The elastic constant C12 and linear thermal expansion coefficient at 300 K of crystals with the Heusler structure

The following table holds the elastic constant C12 and linear thermal expansion coefficient at 300 K of 9 crystals with the Heusler structure. Each value was obtained from a PET-OMAD-S calculation in UPET 0.3.1.

```
crystal	C12 (GPa)	linear thermal expansion at 300 K (×10⁻⁶/K)
NbWMo2	162.37	5.2
ZrZnIr2	190.44	8.2
LiHfPd2	122.61	11.3
HfAlNi2	131.52	11.7
ScAlPd2	118.17	14.2
LiGa2Rh	109.31	16.1
TiInAg2	107.13	16.8
Al2NiCu	131.29	17.0
Li2MgIn	26.73	30.6
```

On the whole, the crystals with the larger linear thermal expansion coefficient at 300 K are those with the lower elastic constant C12. One exception is Al2NiCu. Its linear thermal expansion coefficient at 300 K of 17.0 ×10⁻⁶/K exceeds the 14.2 ×10⁻⁶/K of ScAlPd2, but its elastic constant C12 (131.29 GPa) is higher than that of ScAlPd2 (118.17 GPa).